### Lattice parameter a and lattice parameter b across crystals of space group Cmmm that contain carbon

The table below lists lattice parameter a and lattice parameter b for 6 crystals of space group Cmmm that contain carbon. These are calculated values, obtained with WC using SIESTA 5.4.2.

| crystal | a (Å) | b (Å) |
|---|---|---|
| ZrTa2WC4 | 6.33 | 8.946 |
| Ta5CrC6 | 4.42 | 13.201 |
| TiTa5C6 | 4.43 | 13.264 |
| Ta5WC6 | 4.43 | 13.312 |
| Ta5MoC6 | 4.43 | 13.312 |
| Ta5NbC6 | 4.45 | 13.337 |

Looking at the lattice parameter a, the range runs from 4.42 Å for Ta5CrC6 up to 6.33 Å for ZrTa2WC4. The lattice parameter a does not say much about the lattice parameter b here. The two do not follow any clear pattern.